Table entries give the minimum direct gaps for 7 crystals of two elements. These values come from r2SCAN calculations carried out in Quantum ESPRESSO 7.5. Structural relaxation preceded these calculations and was done with PBE+D3(BJ). The column of mean atomic masses is derived from the formula, not from the calculations.

| crystal | structure | minimum direct gap (eV) | mean atomic mass (u) |
|---|---|---|---|
| SiS2 | P2_1/c | 3.51 | 30.74 |
| ZnO | P6_3/mmc | 1.11 | 40.69 |
| AgI | CsCl type | 1.13 | 117.39 |
| HC | P-3m1 | 3.98 | 6.51 |
| WS2 | P6_3/mmc | 1.92 | 82.65 |
| SiS2 | I-42d | 3.37 | 30.74 |
| WS2 | R3m | 2.01 | 82.65 |

- The minimum direct gap ranges from 1.11 eV for ZnO to 3.98 eV for HC.
- In general, the minimum direct gap falls as the mean atomic mass rises, though not in every case.
- The tendency does not hold for WS2 (P6_3/mmc) and ZnO. Of the two, WS2 (P6_3/mmc) has the higher mean atomic mass, at 82.65 u compared with 40.69 u. Its minimum direct gap, however, is larger: 1.92 eV compared with 1.11 eV.